Below are the minimum direct gap, effective electron mass, density and mean nearest-neighbour distance for 11 crystals that contain germanium. I computed every value with r2SCAN+rVV10 in VASP.

```
crystal     structure  minimum direct gap (eV)  electron mass (mₑ)  density (g/cm³)  mean nearest-neighbour distance (Å)
Ge2SeS           Amm2                    0.969                 0.3              5.0                                2.421
GeBiSbTe4          Pm                    0.369                 0.2              6.8                                2.957
Zn3GeO4           R3m                    0.986                 0.2              5.7                                1.966
Ge3N4           I-43d                    2.311                 0.2              5.7                                1.857
GeSnTeS           R3m                    0.458                 0.2              5.6                                2.767
SiGeSnO6           P2                    3.550                 0.5              3.4                                1.688
GeO2             Pbcn                    2.644                 0.2              6.3                                1.872
Y2Ge2O5         P-3m1                    1.016                 0.4              5.1                                2.285
GeICl            Pnma                    2.765                 0.4              4.3                                2.502
GeBi3SbS7        P3m1                    0.809                 0.3              5.9                                2.727
ScGeBi3Se7       P3m1                    0.919                 0.2              6.7                                2.800
```

Where the mean nearest-neighbour distance is larger, the minimum direct gap is usually smaller. The rule is not strict. Compare GeICl and Zn3GeO4. The mean nearest-neighbour distance of GeICl is larger (2.502 Å against 1.966 Å), and still its minimum direct gap is larger (2.765 eV against 0.986 eV). The mean nearest-neighbour distance of GeBiSbTe4, 2.957 Å, is the largest mean nearest-neighbour distance here, while that of SiGeSnO6, 1.688 Å, is the smallest mean nearest-neighbour distance.